### Calculated shear modulus, mean nearest-neighbour distance and bulk modulus for crystals of space group Amm2 that contain tin

For 12 crystals of space group Amm2 that contain tin, shear modulus, mean nearest-neighbour distance and bulk modulus were calculated with SevenNet-0, using SevenNet. The results are collected below.

| crystal | shear modulus (GPa) | mean nearest-neighbour distance (Å) | bulk modulus (GPa) |
|---|---|---|---|
| FeCu2Sn | 34.0 | 2.583 | 120.1 |
| CoNiCu4Sn2 | 29.8 | 2.587 | 131.4 |
| Sc3CdAg2Sn3 | 13.8 | 2.867 | 74.0 |
| Sc3Cd2AgSn3 | 4.2 | 2.892 | 66.8 |
| BaCaSn2O6 | 70.8 | 2.173 | 130.5 |
| Cu2AgSn | 17.6 | 2.740 | 97.6 |
| LiNi3Cu3Sn | 37.5 | 2.528 | 132.8 |
| CdSnP2 | 12.8 | 2.527 | 49.1 |
| NiCu2Sn | 27.8 | 2.599 | 137.6 |
| Ge4Sn3Pb | 10.3 | 2.689 | 41.5 |
| SrCa5GeSnO2 | 30.2 | 2.600 | 53.0 |
| Si2GeSnO8 | 126.0 | 1.837 | 239.7 |

Sc3Cd2AgSn3 has the largest mean nearest-neighbour distance in the table (2.892 Å), and Si2GeSnO8 has the smallest mean nearest-neighbour distance (1.837 Å). For most crystals, the larger the mean nearest-neighbour distance, the lower the shear modulus. The trend does not always hold. SrCa5GeSnO2 has a larger mean nearest-neighbour distance than CdSnP2 (2.600 Å against 2.527 Å), yet its shear modulus is higher: 30.2 GPa compared with 12.8 GPa.